# Computed distance to the site's neighbours and change in volume per atom for point defects in crystals that contain platinum

The table below holds the distance to the site's neighbours and change in volume per atom of 14 point defects in crystals that contain platinum, obtained from PBEsol calculations performed in VASP.

\begin{tabular}{lrrrr}
\hline
crystal & crystal structure & defect & mean distance to neighbours (Å) & change in volume (\%) \\
\hline
Zr2TiPtSi4 & Pm & 25\% As, −2\% biaxial strain in the (001) plane & 2.849 & 4.12 \\
YPt3 & Cu3Au type & Co-doped, cell of 32 atoms & 2.834 & -0.71 \\
InHgPt & P4\_2/mmc & 12.5\% Au & 2.831 & 0.82 \\
AuPt & P4/mmm & Zn-doped, cell of 24 atoms & 2.823 & -0.78 \\
Pt3Ru5 & P-6m2 & 16.7\% Au & 2.799 & 0.81 \\
AlPt3 & P4/mbm & 25\% Sn & 2.781 & 2.56 \\
TiPt3 & Cu3Au type & Zn-doped, cell of 32 atoms & 2.748 & -0.21 \\
TiPt8 & I4/mmm & 6.25\% Ni & 2.734 & -1.45 \\
Al4Ni3Pt & R3 & 12.5\% Ga & 2.689 & 0.11 \\
PtSi & Pnma & 25\% Pd & 2.659 & -0.59 \\
TiPtSi & Pnma & 25\% As & 2.618 & 1.59 \\
FeNi6Pt & P4/mmm & Co-doped, cell of 32 atoms & 2.478 & -1.31 \\
Ca6PtO8 & Fm-3m & F-doped, cell of 60 atoms & 2.436 & 0.09 \\
PtRu3O8 & Cmmm & 3.12\% N & 1.908 & 0.07 \\
\hline
\end{tabular}

The data give no clear link between the change in volume per atom and the distance to the site's neighbours. The largest distance to the site's neighbours belongs to Zr2TiPtSi4 with 25% As (2.849 Å), the smallest to PtRu3O8 with 3.12% N (1.908 Å).